The numbers below are calculated, not measured. They give maximum zone-centre phonon frequency without LO shift and volume per atom for 15 crystals that contain selenium, from PET-MAD-S 1.6 runs in UPET. The mean atomic mass follows from the formula alone. The calculations don't give it.

```
crystal      structure  max. phonon at Γ, no LO shift (cm⁻¹)  volume per atom (Å³)  mean atomic mass (u)
CdCu2SiSe4         I-4                                   371                 22.52                  72.9
Cu2Se            Pn-3m                                   325                 23.18                  68.7
Nb2SeS           P-6m2                                   316                 16.59                  74.2
Cd4TeSeS2         P3m1                                   290                 28.45                  90.0
Cd4SeS3           Pmm2                                   290                 26.18                  78.1
VMoSe5            I4mm                                   287                 35.31                  77.4
Cd4Te2SeS           Pm                                   251                 31.02                 102.0
Ag3AsSe4         I-42m                                   247                 26.19                  89.3
Ga4CdSb4Se         R3m                                   235                 28.92                  95.7
ZnCd3Se4         P-43m                                   192                 27.16                  89.8
Cd3HgSe4         P-43m                                   176                 29.09                 106.7
ZnSnSe2           R-3m                                   162                 22.67                  85.5
Rb5AuSe3         P-62m                                   155                 41.38                  95.7
Cd2Sn2Te3Se       C2/m                                   126                 28.96                 115.5
CdSnTeSe        P4/mmm                                   108                 27.66                 109.4
```

If you sort by mean atomic mass, the maximum zone-centre phonon frequency without LO shift mostly drops as you go. A higher mean atomic mass tends to mean a lower maximum zone-centre phonon frequency without LO shift. It doesn't hold for every pair. Cd4Te2SeS has a mean atomic mass of 102.0 u and ZnSnSe2 one of 85.5 u. Still, the maximum zone-centre phonon frequency without LO shift of Cd4Te2SeS (251 cm⁻¹) is higher than that of ZnSnSe2 (162 cm⁻¹).